Calculated gap between filled and empty levels and maximum atomic spin moment of point defects in crystals that contain oxygen

Listed below are the gap between filled and empty levels and maximum atomic spin moment of 18 point defects in crystals that contain oxygen. None of the values is taken from experiment: each was calculated with r2SCANh, with the unnamed plane-wave code used for the runs. The crystal structures had been relaxed with PBEsol before these calculations were made.

| crystal | crystal structure | defect | gap between filled and empty levels (eV) | max. spin moment of an atom (μB) |
|---|---|---|---|---|
| ScAlBi2O6 | R3 | Al vacancy, cell of 39 atoms | 0.000 | 0.057 |
| Zr3Ti2Pb5O15 | Cm | Al-doped, cell of 25 atoms | 1.496 | 0.100 |
| Al3GaO6 | Cm | Zn-doped, cell of 30 atoms | 0.000 | 0.187 |
| AlPO4 | I-4 | Ge-doped, cell of 30 atoms | 1.625 | 0.189 |
| Mg3Zn2O5 | R-3m | Zn vacancy, cell of 39 atoms | 0.000 | 0.229 |
| TiSiO4 | C2 | B-doped, cell of 36 atoms | 0.613 | 0.237 |
| Na3VO4 | I-42m | Mo-doped, cell of 32 atoms | 1.565 | 0.376 |
| MgZnO2 | R-3m | N-doped, cell of 28 atoms | 0.000 | 0.454 |
| Bi2SeO2 | I4/mmm | P-doped, cell of 25 atoms | 0.000 | 0.497 |
| GaIn3O6 | R3 | In vacancy (site 1 of 3), cell of 39 atoms | 0.525 | 0.619 |
| NaLiNb2O6 | R3 | N-doped, cell of 40 atoms | 1.913 | 0.631 |
| TaNbO5 | P2/m | N-doped, cell of 28 atoms | 2.558 | 0.638 |
| ZrTiO4 | Pmc2_1 | Ti interstitial, cell of 25 atoms | 0.824 | 0.665 |
| ScTaPb2O6 | Amm2 | Cu-doped, cell of 40 atoms | 2.363 | 0.686 |
| HfTiO4 | F-43m | Ag-doped, cell of 24 atoms | 1.125 | 0.906 |
| HfSiO4 | I4_1/amd | 25% Re | 2.048 | 1.391 |
| Li2MnO3 | C2/m | O vacancy (site 2 of 2), cell of 35 atoms | 2.808 | 3.028 |
| CrBO3 | R-3c | Fe-doped, cell of 40 atoms | 2.752 | 4.016 |

If Zn-doped Al3GaO6 is compared with Ge-doped AlPO4, the values of maximum atomic spin moment, 0.187 μB and 0.189 μB, are seen to be close, while those of gap between filled and empty levels, 0.000 eV and 1.625 eV, are not. Crystals with a larger maximum atomic spin moment are generally found to have a larger gap between filled and empty levels as well, although the trend is not followed in every case. An exception to this is found in P-doped Bi2SeO2 and Al-doped Zr3Ti2Pb5O15. The maximum atomic spin moment of P-doped Bi2SeO2 is larger (0.497 μB against 0.100 μB), yet its gap between filled and empty levels is smaller, at 0.000 eV compared with 1.496 eV.